### Single layers that contain selenium: mean nearest-neighbour distance and band gap

I calculated the mean nearest-neighbour distance and band gap of 8 single layers that contain selenium with SCAN in VASP, and the table below lists the results.

| crystal | mean nearest-neighbour distance (Å) | band gap (eV) |
|---|---|---|
| AlGaIn2Te2Se2 | 2.57 | 1.503 |
| BiSbTe2Se | 2.99 | 0.814 |
| Mo2Te3Se | 2.62 | 1.302 |
| GaInSeS | 2.50 | 2.175 |
| W3SeS5 | 2.41 | 1.902 |
| BiAsTeSe2 | 2.80 | 1.089 |
| Sb2Te2Se | 2.96 | 0.894 |
| BiSbTeSe2 | 2.91 | 0.981 |

Where the mean nearest-neighbour distance is larger, the band gap tends to be smaller, with some exceptions. An exception I find is GaInSeS, whose mean nearest-neighbour distance (2.50 Å) is larger than that of W3SeS5 (2.41 Å) while its band gap (2.175 eV) is larger than that of W3SeS5 (1.902 eV). For the 3 entries that contain antimony, the mean band gap comes to 0.896 eV, compared with 1.594 eV for all others.